# Crystals of space group I-42d: shear modulus, elastic constant C11 and mean nearest-neighbour distance

The following table collects shear modulus, elastic constant C11 and mean nearest-neighbour distance for 14 crystals of space group I-42d. These are calculated values, obtained with LDA using SIESTA.

| crystal | shear modulus (GPa) | C11 (GPa) | mean nearest-neighbour distance (Å) |
|---|---|---|---|
| TlCuTe2 | 17 | 62.32 | 2.629 |
| ZnSnAs2 | 32 | 91.44 | 2.475 |
| InAgSe2 | 14 | 74.59 | 2.597 |
| GaAgTe2 | 19 | 75.42 | 2.647 |
| AlAgTe2 | 18 | 75.08 | 2.640 |
| AgInTe2 | 15 | 64.63 | 2.732 |
| AlAuTe2 | 18 | 79.08 | 2.643 |
| AgGaS2 | 20 | 99.21 | 2.334 |
| MgCdSe2 | 15 | 67.58 | 2.560 |
| ZnGeAs2 | 39 | 105.08 | 2.436 |
| MgSiN2 | 96 | 325.37 | 1.830 |
| MgCdS2 | 19 | 81.32 | 2.443 |
| SiS2 | 22 | 65.44 | 2.140 |
| MgSiAs2 | 28 | 103.11 | 2.413 |

The elastic constant C11 of MgSiN2, 325.37 GPa, is the highest in the table, while that of TlCuTe2, 62.32 GPa, is the lowest. There is a tendency in the table for the elastic constant C11 to be higher where the shear modulus is higher. SiS2 and AlAuTe2 are one example that goes against this tendency. SiS2 has the higher shear modulus (22 GPa against 18 GPa), but its elastic constant C11 is lower: 65.44 GPa against 79.08 GPa. Likewise, TlCuTe2 has a higher shear modulus than InAgSe2 (17 GPa and 14 GPa), and still its elastic constant C11 is lower, at 62.32 GPa for TlCuTe2 and 74.59 GPa for InAgSe2. On average, the elastic constant C11 is 164.64 GPa for the 3 crystals that contain silicon and 79.61 GPa for the rest.